Calculated shear modulus and elastic constant C12 of crystals of space group P-3m1

The following table gives the shear modulus and elastic constant C12 of 10 crystals of space group P-3m1, as calculated in UPET 0.3.1 with PET-OMat-S+D3(BJ).

```
crystal,shear modulus (GPa),C12 (GPa)
Hf2CN4,32.32,177
YSc2N3,143.20,94
Pt2SnS6,34.12,51
Mg3Bi2,14.88,44
In2S3,21.78,41
HfSnS4,26.39,38
K3Cr2AgO8,12.37,29
In2SeS,16.43,28
Sc2SeS2,8.77,27
Na2PdC2,20.93,22
```

The highest elastic constant C12 in the table belongs to Hf2CN4 (177 GPa), and the lowest belongs to Na2PdC2 (22 GPa). The shear modulus and the elastic constant C12 mostly move in the same direction. A crystal with a higher shear modulus usually also has a higher elastic constant C12. One exception: Na2PdC2 has a higher shear modulus than K3Cr2AgO8 (20.93 GPa against 12.37 GPa), while the elastic constant C12 of Na2PdC2 is lower (22 GPa against 29 GPa).